For 6 point defects in crystals that contain boron, the density of states near the Fermi level, change in volume per atom and distance to the site's neighbours were calculated with BEEF-vdW using VASP 6.6.1, and the results are collected below.

```json
[
  {"crystal": "Fe2B", "crystal structure": "I4/mcm", "defect": "25% Ga", "DOS within 0.4 eV of the Fermi level (states/eV per atom)": 0.71, "change in volume (%)": 11.49, "mean distance to neighbours (Å)": 2.3444},
  {"crystal": "Mo3B2", "crystal structure": "P4/mbm", "defect": "Nb-doped, cell of 30 atoms", "DOS within 0.4 eV of the Fermi level (states/eV per atom)": 0.54, "change in volume (%)": 0.58, "mean distance to neighbours (Å)": 2.6515},
  {"crystal": "MoB2", "crystal structure": "P6/mmm", "defect": "12.5% Nb", "DOS within 0.4 eV of the Fermi level (states/eV per atom)": 0.49, "change in volume (%)": 0.62, "mean distance to neighbours (Å)": 2.4277},
  {"crystal": "VB2", "crystal structure": "P6/mmm", "defect": "Hf-doped, cell of 24 atoms", "DOS within 0.4 eV of the Fermi level (states/eV per atom)": 0.42, "change in volume (%)": 3.79, "mean distance to neighbours (Å)": 2.3743},
  {"crystal": "Ru2B3", "crystal structure": "P6_3/mmc", "defect": "Fe-doped, cell of 40 atoms", "DOS within 0.4 eV of the Fermi level (states/eV per atom)": 0.25, "change in volume (%)": -0.96, "mean distance to neighbours (Å)": 2.1323},
  {"crystal": "TiB2", "crystal structure": "P6/mmm", "defect": "6.25% Nb", "DOS within 0.4 eV of the Fermi level (states/eV per atom)": 0.17, "change in volume (%)": 0.53, "mean distance to neighbours (Å)": 2.4046}
]
```

The change in volume per atom is usually larger where the density of states near the Fermi level is higher. Exceptions exist. One is Nb-doped Mo3B2, whose density of states near the Fermi level of 0.54 states/eV per atom is higher than the 0.42 states/eV per atom of Hf-doped VB2, while its change in volume per atom of 0.58 % is smaller than the 3.79 % of Hf-doped VB2. Of all entries, Fe2B with 25% Ga has the highest density of states near the Fermi level, at 0.71 states/eV per atom, and TiB2 with 6.25% Nb the lowest density of states near the Fermi level, at 0.17 states/eV per atom.